**Computed maximum shift of a host atom and gap between filled and empty levels: point defects in crystals that contain indium**

Each row of the table below is one of 8 point defects in crystals that contain indium. The columns give the maximum shift of a host atom and gap between filled and empty levels, which we calculated with PBE+D3(BJ) in GPAW.

| crystal | crystal structure | defect | max. shift of a host atom (Å) | gap between filled and empty levels (eV) |
|---|---|---|---|---|
| Ga3InSe2S2 | P3m1 | Se-on-S antisite (next to 3 In), cell of 32 atoms | 0.03 | 0.915 |
| In4Se3S | P3m1 | S-on-Se antisite (site 1 of 3), cell of 32 atoms | 0.03 | 0.480 |
| GaInS2 | P-3m1 | S-on-Ga antisite, +0.75% biaxial strain in the (0001) plane, cell of 32 atoms | 0.65 | 0.000 |
| GaInSeS | P3m1 | Ga vacancy (next to 1 Ga and 3 S), cell of 31 atoms | 0.66 | 0.000 |
| Ga5InTe6 | Cm | Ga vacancy (site 5 of 5), cell of 35 atoms | 0.75 | 0.000 |
| Ga3InTe2S2 | P3m1 | H interstitial, cell of 33 atoms | 0.80 | 0.000 |
| GaIn3TeSe3 | P3m1 | Ga vacancy, cell of 31 atoms | 1.01 | 0.000 |
| Ga3InSe4 | P3m1 | Ga vacancy (site 2 of 3), cell of 31 atoms | 1.16 | 0.000 |

The mean maximum shift of a host atom was 0.43 Å for the 5 crystals that contain sulfur and 0.97 Å for all the others. When we sorted the crystals by gap between filled and empty levels, the maximum shift of a host atom mostly went the other way: where the gap between filled and empty levels was larger, the maximum shift of a host atom was usually smaller.